Table of distance to the site's neighbours, change in volume per atom, substitution energy and maximum gap near the Fermi level for antimony-doped crystals

The table below lists the distance to the site's neighbours, change in volume per atom, substitution energy and maximum gap near the Fermi level of 8 antimony-doped crystals, all calculated with PBEsol in the unnamed code.

| crystal | crystal structure | defect | mean distance to neighbours (Å) | change in volume (%) | substitution energy (eV) | max. gap near the Fermi level (eV) |
|---|---|---|---|---|---|---|
| Ti3PbO7 | P2_1/m | Sb-doped, cell of 44 atoms | 2.2596 | −0.97 | 0.9 | 2.136 |
| SiGe | Cm | Sb-doped, −1% biaxial strain in the (10-10) plane, cell of 54 atoms | 2.5747 | 0.70 | 0.9 | 0.249 |
| Zn3Ga2Se6 | R3 | Sb-doped, cell of 33 atoms | 2.5668 | 1.29 | 2.2 | 0.585 |
| KMgScN2 | P-4m2 | Sb-doped, cell of 40 atoms | 2.2416 | 4.22 | 3.0 | 1.279 |
| Ta2O5 | C2/c | Sb-doped, cell of 28 atoms | 1.9948 | −0.28 | 5.4 | 2.910 |
| In2Si2O7 | Fd-3m | Sb-doped, cell of 44 atoms | 1.9765 | 4.19 | 5.6 | 1.563 |
| AlN | wurtzite | Sb-doped, cell of 72 atoms | 2.2355 | 1.61 | 6.5 | 2.067 |
| Si3N4 | P6_3/m | Sb-doped, cell of 42 atoms | 2.0350 | 2.80 | 6.8 | 1.834 |

On the whole, crystals with a larger distance to the site's neighbours have a lower substitution energy, though the trend is not strict. This does not hold for Sb-doped AlN and Sb-doped Ta2O5. The distance to the site's neighbours of Sb-doped AlN is larger (2.2355 Å against 1.9948 Å), but its substitution energy of 6.5 eV is higher than the 5.4 eV of Sb-doped Ta2O5. Sb-doped Si3N4 and Sb-doped In2Si2O7 go against the tendency as well. With 2.0350 Å, Sb-doped Si3N4 has the larger distance to the site's neighbours (the figure for Sb-doped In2Si2O7 is 1.9765 Å), but at 6.8 eV its substitution energy is higher than that of Sb-doped In2Si2O7, 5.6 eV. The distance to the site's neighbours of Sb-doped KMgScN2 and of Sb-doped AlN is nearly identical, at 2.2416 Å and 2.2355 Å, yet the substitution energy is 3.0 eV for Sb-doped KMgScN2 and 6.5 eV for Sb-doped AlN. Defect energies here are for neutral defects, with atoms exchanged with the pure elements.